I ran HSE06 calculations in VASP 6.6.1 for 13 crystals of three elements, and the table gives the resulting band gaps. Structural relaxation was carried out separately, with r2SCAN, prior to these calculations. For clarity, the mean atomic mass is derived from the formula and is not a calculated result.

| crystal | structure | band gap (eV) | mean atomic mass (u) |
|---|---|---|---|
| ScAsO4 | I4_1/amd | 5.8 | 30.65 |
| Ta3NbO10 | P1 | 4.4 | 56.84 |
| BaSrO4 | Cmmm | 4.2 | 48.16 |
| TaSbO5 | P2/m | 2.5 | 54.67 |
| CuRhO2 | R-3m | 2.3 | 49.61 |
| GaAlP2 | P3m1 | 2.3 | 39.66 |
| Li7TaAs4 | C2/c | 2.1 | 44.10 |
| ScAgSe2 | P2_12_12_1 | 1.7 | 77.69 |
| ZnCdTe2 | R3m | 1.6 | 108.25 |
| Ga2In5Sb7 | R3m | 0.2 | 111.85 |
| GeSb2Te4 | I-4m2 | 0.0 | 118.08 |
| Cu3SbS4 | P-43m | 0.0 | 55.08 |
| NiIrSi2 | Pmm2 | 0.0 | 76.77 |

Crystals with a higher mean atomic mass tend to have a smaller band gap, although the trend is not strict. Compare Ta3NbO10 with Li7TaAs4. The mean atomic mass is 56.84 u for Ta3NbO10 and 44.10 u for Li7TaAs4, so it is higher for Ta3NbO10, yet the band gap of Ta3NbO10, 4.4 eV, is larger than the 2.1 eV of Li7TaAs4. Although the mean atomic mass is almost identical for TaSbO5 (54.67 u) and Cu3SbS4 (55.08 u), the band gap differs markedly: 2.5 eV against 0.0 eV. Of the crystals listed, 5 contain oxygen. Their mean band gap is 3.8 eV, while the others have a mean of 1.0 eV.